### The electron affinity and band gap of films with (110) faces that contain antimony

The values in the table below are the electron affinity and band gap of 7 films with (110) faces that contain antimony, calculated with PBE0@PBE using GPAW. The geometries come from an earlier relaxation with LDA, not from these calculations.

| crystal | crystal structure | film | electron affinity (eV) | band gap (eV) |
|---|---|---|---|---|
| In5Sb3P2(110) | – | 11 Å, P at the surface | 3.933 | 1.444 |
| InSb(110) | – | 9 Å, Sb at the surface | 3.248 | 1.916 |
| IrSbS(110) | Pmn2_1 | 12.1 Å | 4.301 | 1.385 |
| In5Bi2Sb3(110) | – | 11 Å, Bi at the surface | 3.103 | 1.657 |
| In5Sb3As2(110) | – | 11 Å, As at the surface | 3.663 | 1.590 |
| In2SbAs(110) | – | 9 Å, As at the surface | 3.563 | 1.790 |
| GaSb(110) | zinc blende | 8.6 Å | 3.369 | 1.769 |

Of all the crystals in the table, InSb(110) has the largest band gap, at 1.916 eV, while IrSbS(110) has the smallest, at 1.385 eV. The electron affinity tends to move opposite to the band gap, in the sense that crystals whose band gap is larger mostly have a smaller electron affinity. An example that does not follow the pattern is In2SbAs(110), whose band gap of 1.790 eV exceeds the 1.657 eV of In5Bi2Sb3(110), while the electron affinity of In2SbAs(110) (3.563 eV) is larger than that of In5Bi2Sb3(110) (3.103 eV).